# Minimum direct gaps of crystals that contain zinc

Here we have 13 crystals that contain zinc, and the table gives their minimum direct gaps as we calculate them with TASK in GPAW. We take the crystal structures as relaxed beforehand with PBEsol, and compute everything here on top of them. We don't compute the mean atomic mass. It follows directly from the chemical formula.

| crystal | structure | mean atomic mass (u) | minimum direct gap (eV) |
|---|---|---|---|
| Mg2ZnHgTe4 | Cm | 103.1 | 1.90 |
| ZnTe | wurtzite | 96.5 | 2.71 |
| ZnCd3Se4 | P3m1 | 89.8 | 2.11 |
| Zn2TeS | P-4m2 | 72.6 | 2.27 |
| ZnSe | wurtzite | 72.2 | 2.99 |
| ZnBeSe2 | P3m1 | 58.1 | 3.92 |
| Sr2ZnN2 | I4/mmm | 53.7 | 1.91 |
| ZnS | wurtzite | 48.7 | 4.00 |
| HfZn2SiO6 | R3 | 43.3 | 5.29 |
| ZnO | wurtzite | 40.7 | 2.04 |
| ZnCr2O4 | I4_1/amd | 33.3 | 2.25 |
| MgZnO2 | R3m | 30.4 | 3.23 |
| LiZnN | half-Heusler | 28.8 | 1.46 |

In this table, mean atomic mass and minimum direct gap don't track each other in any clear way.